## Computed elastic constant C33, elastic constant C12 and maximum zone-centre phonon frequency without LO shift of crystals of space group P-6 that contain nitrogen

For 16 crystals of space group P-6 that contain nitrogen, the elastic constant C33, elastic constant C12 and maximum zone-centre phonon frequency without LO shift were calculated with PET-OMAD-S in UPET and collected in the table below. The column of mean atomic mass was derived from the chemical formula alone and was not calculated.

\begin{tabular}{lrrrr}
\hline
crystal & C33 (GPa) & mean atomic mass (u) & C12 (GPa) & max. phonon at Γ, no LO shift (cm⁻¹) \\
\hline
Ta2NbN3 & 603 & 82.80 & 209.77 & 697.82 \\
Ta2WN3 & 639 & 97.96 & 245.28 & 701.68 \\
Ta2VN3 & 634 & 75.81 & 224.93 & 701.98 \\
Ta5NbN6 & 623 & 90.14 & 206.52 & 706.70 \\
ZrTaN2 & 556 & 75.05 & 175.50 & 712.83 \\
Zr3Sn3N8 & 216 & 52.99 & 111.33 & 777.60 \\
Hf3Sn3N8 & 240 & 71.69 & 117.34 & 792.57 \\
Ti3Sn3N8 & 249 & 43.70 & 114.97 & 820.07 \\
Ge3Sn3N8 & 266 & 49.01 & 56.24 & 831.02 \\
Hf3Ge3N8 & 284 & 61.82 & 129.62 & 863.22 \\
Si3Pb3N8 & 288 & 58.42 & 83.40 & 892.62 \\
V3Ga3N8 & 277 & 33.86 & 135.81 & 917.02 \\
Zr3Si3N8 & 307 & 33.57 & 118.75 & 942.22 \\
Sc3V3N8 & 232 & 28.55 & 124.36 & 951.41 \\
Hf3Si3N8 & 350 & 52.27 & 138.84 & 956.18 \\
V3B3N8 & 272 & 21.24 & 176.96 & 1027.05 \\
\hline
\end{tabular}

A higher mean atomic mass tended to go with a lower maximum zone-centre phonon frequency without LO shift in this table. Si3Pb3N8 and Ti3Sn3N8 did not fit this. The mean atomic mass of Si3Pb3N8 was higher (58.42 u against 43.70 u), but its maximum zone-centre phonon frequency without LO shift, 892.62 cm⁻¹, was higher than the 820.07 cm⁻¹ of Ti3Sn3N8.